For 7 crystals of space group Pmn2_1 that contain phosphorus, the lattice parameter b, lattice parameter a and band gap were calculated with PBE using the unnamed plane-wave code, and the results are collected in the table below. As a rule, PBE underestimates band gaps relative to measurement.

```
crystal,b (Å),a (Å),band gap (eV)
OsAsP,5.31,3.00,0.7
OsSbP,5.60,3.10,0.3
Ru2SbP,6.47,3.14,0.0
WBiP,6.54,3.16,0.0
OsBiP,5.76,3.16,0.0
GaAlP2,7.79,3.90,1.6
GaInP2,8.13,4.04,0.8
```

On balance, a larger lattice parameter b goes with a larger lattice parameter a in this set. An exception is Ru2SbP compared with OsBiP: although the lattice parameter b of Ru2SbP is larger (6.47 Å against 5.76 Å), its lattice parameter a is smaller (3.14 Å against 3.16 Å). Among the crystals that contain osmium, 3 in all, the mean lattice parameter a comes to 3.09 Å, whereas the other entries give a mean of 3.56 Å.